This table presents the shear modulus, elastic constant C12 and elastic constant C13 of 10 crystals of space group R-3m that contain arsenic. The values were computed with MACE-MPA-0 using MACE.

\begin{tabular}{lrrr}
\hline
crystal & shear modulus (GPa) & C12 (GPa) & C13 (GPa) \\
\hline
Ti2InFe4As & 72.2 & 116.0 & 93 \\
Hf5As4C & 73.6 & 76.4 & 116 \\
CaAg4As2 & 19.3 & 62.5 & 32 \\
Ga2AsP & 41.2 & 52.9 & 61 \\
In4AsP3 & 32.6 & 52.2 & 56 \\
AgAsS2 & 21.6 & 49.8 & 53 \\
Sc2AsS & 61.3 & 42.6 & 52 \\
Lu2BiAs & 36.6 & 35.6 & 51 \\
Mg2AsBr & 12.9 & 32.2 & 19 \\
Cd6Sb3As & 5.3 & 29.8 & 31 \\
\hline
\end{tabular}

The elastic constant C13 is highest for Hf5As4C, with 116 GPa, and lowest for Mg2AsBr, with 19 GPa. A higher elastic constant C13 is usually accompanied by a higher shear modulus in this table. Not every crystal fits. In4AsP3 has a higher elastic constant C13 than Sc2AsS (56 GPa against 52 GPa), but a lower shear modulus (32.6 GPa against 61.3 GPa). For AgAsS2 the elastic constant C13 is 53 GPa and for Sc2AsS it is 52 GPa, nearly the same value, but the shear modulus is 21.6 GPa for the former and 61.3 GPa for the latter.